Crystals that contain gold, calculated Poisson's ratio and bulk modulus

Table lists 13 crystals that contain gold with Poisson's ratio and bulk modulus, calculated with PET-OMat-S in UPET.

```
crystal        structure  Poisson's ratio  bulk modulus (GPa)
CuAuPd4Sn2          Amm2           0.4186                 133
Au7Pt              Fm-3m           0.4488                 150
TiAu           CsCl type           0.4173                 131
CuAuPdSn            Pmm2           0.4206                 116
InAuSn      half-Heusler           0.3662                  51
CuAuSnBi            P3m1           0.3975                  70
TiCu2Au           P4/mmm           0.3801                 135
ScGaAu            P6_3mc           0.3150                  95
CuAu3Sn4            P2/m           0.3512                  71
CuAu3         Cu3Au type           0.4195                 138
In4NiAu           P4/mmm           0.3051                  60
LiTlCuAu           F-43m           0.3785                  65
NaLiAu2Ge2          Imm2           0.3304                  52
```

- Where the Poisson's ratio is higher, the bulk modulus is mostly higher too.
- Counterexample: Poisson's ratio of CuAuPdSn is higher than that of TiCu2Au (0.4206, 0.3801), yet the bulk modulus of CuAuPdSn is lower (116 GPa, 135 GPa).
- One more deviation concerns InAuSn and ScGaAu. Of the two, InAuSn has the higher Poisson's ratio, 0.3662 to 0.3150. Its bulk modulus (51 GPa) is nevertheless lower than that of ScGaAu (95 GPa).
- TiCu2Au and LiTlCuAu match closely in Poisson's ratio (0.3801 vs 0.3785) while differing in bulk modulus (135 GPa vs 65 GPa).